Table of volume per atom, Fermi velocity and formation energy for crystals of two elements

The table below lists the volume per atom, Fermi velocity and formation energy of 9 crystals of two elements. I calculated all values with LDA in VASP.

| crystal | structure | volume per atom (Å³) | mean Fermi velocity (×10⁵ m/s) | formation energy (eV/atom) |
|---|---|---|---|---|
| NiCu3 | R-3m | 10.7 | 5.67 | -0.005 |
| BaC2 | P6/mmm | 12.2 | 9.07 | 1.242 |
| CuMo | WC type | 13.4 | 5.81 | 0.347 |
| LaN2 | I4/mmm | 13.7 | 4.73 | -1.262 |
| MoP | WC type | 14.0 | 6.38 | -0.772 |
| LiAg3 | Cmmm | 15.5 | 10.48 | -0.127 |
| NbMo2 | I4/mmm | 15.8 | 7.62 | -0.099 |
| LuSe | NiAs type | 21.2 | 4.21 | -1.694 |
| LuSe | zinc blende | 28.4 | 6.01 | -1.229 |

Crystals with a larger volume per atom mostly have a lower formation energy. Compare NbMo2 with LaN2. Although NbMo2 has the larger volume per atom, 15.8 Å³ against 13.7 Å³, its formation energy of -0.099 eV/atom is higher than that of LaN2, -1.262 eV/atom. The volume per atom ranges from 10.7 Å³ for NiCu3 to 28.4 Å³ for LuSe (zinc blende).

LDA usually gives volumes slightly smaller than measured, and so densities slightly too high.